All entries in the table come from r2SCAN calculations in VASP 6.6.1 and give the maximum atomic spin moment and maximum gap near the Fermi level of 18 point defects in crystals that contain oxygen. All calculations used structures relaxed beforehand with PBEsol.

| crystal | crystal structure | defect | max. spin moment of an atom (μB) | max. gap near the Fermi level (eV) |
|---|---|---|---|---|
| ZnO | wurtzite | Mn-doped, cell of 36 atoms | 4.4 | 0.59 |
| InFe3O6 | R3 | Hg-doped, cell of 40 atoms | 4.0 | 1.10 |
| GdTaO4 | C2/c | P-doped, cell of 24 atoms | 6.8 | 1.24 |
| Sr3HfTi2O9 | Cmmm | Bi-doped, cell of 30 atoms | 0.2 | 1.25 |
| WMoO6 | P4mm | W vacancy, cell of 31 atoms | 1.7 | 1.30 |
| SrTiO3 | R3m | 25% V | 0.8 | 1.56 |
| ZrTiO4 | Cm | 16.7% V | 1.0 | 1.67 |
| TiO2 | P2_1/c | Ti vacancy, cell of 23 atoms | 0.8 | 1.70 |
| MgAl2O4 | R3m | Sn-doped, cell of 28 atoms | 0.3 | 2.24 |
| TiSiO4 | F-43m | Ti vacancy, cell of 23 atoms | 0.7 | 2.33 |
| HfO2 | P4_2/nmc | Nb-doped, −2% biaxial strain in the (001) plane, cell of 24 atoms | 0.8 | 3.31 |
| Li3PO4 | P-43n | Hg-doped, cell of 32 atoms | 0.4 | 3.36 |
| NaLiTa2O6 | R3 | Ti-doped, cell of 40 atoms | 0.1 | 3.43 |
| MgO | rock salt | P-doped, cell of 32 atoms | 0.3 | 3.70 |
| Sc2GaInO6 | R3 | Cd-doped, cell of 40 atoms | 0.1 | 3.89 |
| Y2TaNbO8 | C2 | Ca-doped, cell of 24 atoms | 0.1 | 4.04 |
| HfSiO4 | I4_1/amd | Au-doped, cell of 48 atoms | 0.4 | 4.11 |
| Si3GeO8 | Cmmm | Si vacancy (site 2 of 2), cell of 23 atoms | 0.6 | 4.41 |

A larger maximum atomic spin moment mostly goes with a smaller maximum gap near the Fermi level, though not in every case. Compared with Bi-doped Sr3HfTi2O9, Nb-doped HfO2 has a larger maximum atomic spin moment (0.8 μB versus 0.2 μB) and yet a larger maximum gap near the Fermi level (3.31 eV versus 1.25 eV). For the 3 crystals that contain silicon, the mean maximum gap near the Fermi level comes to 3.62 eV. The other crystals average 2.29 eV. Of all entries, the Si vacancy in Si3GeO8 has the largest maximum gap near the Fermi level, at 4.41 eV, and Mn-doped ZnO the smallest maximum gap near the Fermi level, at 0.59 eV.